### Calculated elastic constant C11 and longitudinal speed of sound of crystals that contain silver

Calculations with LDA in VASP gave the elastic constant C11 and longitudinal speed of sound of the 8 crystals that contain silver in this table.

| crystal | C11 (GPa) | longitudinal speed of sound (km/s) |
|---|---|---|
| AgInTe2 (I-42d) | 62.49 | 3.376 |
| YAg (CsCl type) | 115.63 | 4.152 |
| TlAg (P4/mmm) | 74.74 | 2.466 |
| NiAg (WC type) | 278.67 | 4.968 |
| Ag3Hg (Cu3Au type) | 149.19 | 3.628 |
| Ba2AgAuBi2 (P-6m2) | 108.59 | 3.025 |
| Ag3Sn (Cu3Au type) | 143.37 | 3.837 |
| YInAg2Se4 (I-4) | 61.87 | 3.485 |

At 278.67 GPa, the elastic constant C11 of NiAg is the highest. At 61.87 GPa, that of YInAg2Se4 is the lowest. Where the longitudinal speed of sound is higher, the elastic constant C11 tends to be higher as well. YAg and Ag3Hg go against it. Although the longitudinal speed of sound of YAg (4.152 km/s) is higher than that of Ag3Hg (3.628 km/s), its elastic constant C11 (115.63 GPa) is lower than the 149.19 GPa of Ag3Hg.